The following table gives 9 point defects in crystals that contain silicon together with their density of states near the Fermi level and defect formation energy, as obtained from PBE calculations run in GPAW 26.7.0.

<table>
<tr><th>crystal</th><th>crystal structure</th><th>defect</th><th>DOS within 0.4 eV of the Fermi level (states/eV per atom)</th><th>defect formation energy (eV)</th></tr>
<tr><td>Ta2Si</td><td>antifluorite</td><td>Si vacancy, cell of 23 atoms</td><td>0.7</td><td>2.466</td></tr>
<tr><td>SrHfRu2Si2</td><td>P4mm</td><td>Ru-on-Hf antisite, cell of 24 atoms</td><td>0.6</td><td>2.113</td></tr>
<tr><td>ZrSi</td><td>Cmcm</td><td>Zr-on-Si antisite, cell of 28 atoms</td><td>0.5</td><td>2.095</td></tr>
<tr><td>ZrTi3Si8</td><td>C222</td><td>Ti vacancy (site 1 of 2), cell of 23 atoms</td><td>0.4</td><td>3.950</td></tr>
<tr><td>SiGe4Sn3</td><td>P3m1</td><td>Ge vacancy (next to 3 Ge and 1 Si), cell of 31 atoms</td><td>0.3</td><td>2.013</td></tr>
<tr><td>Pd6Si2Ge</td><td>P3</td><td>Ge-on-Si antisite (site 2 of 2), cell of 27 atoms</td><td>0.2</td><td>0.620</td></tr>
<tr><td>SiGePbC</td><td>R3m</td><td>C vacancy, cell of 27 atoms</td><td>0.2</td><td>-1.134</td></tr>
<tr><td>Si7C3</td><td>R3m</td><td>Si vacancy (site 7 of 7), cell of 29 atoms</td><td>0.2</td><td>-1.148</td></tr>
<tr><td>CoNiSi4</td><td>R-3m</td><td>Ni-on-Co antisite, cell of 24 atoms</td><td>0.2</td><td>0.410</td></tr>
</table>

The defect formation energy follows the density of states near the Fermi level fairly well here. In most pairs of crystals, the one with the higher density of states near the Fermi level also has the higher defect formation energy. One exception is worth pointing out: the Ru-on-Hf antisite in SrHfRu2Si2 has a higher density of states near the Fermi level than the Ti vacancy in ZrTi3Si8 (0.6 states/eV per atom against 0.4 states/eV per atom), but its defect formation energy is lower, 2.113 eV compared with 3.950 eV.

We treat every defect as neutral, and the defect energies assume that atoms are exchanged with the pure elements.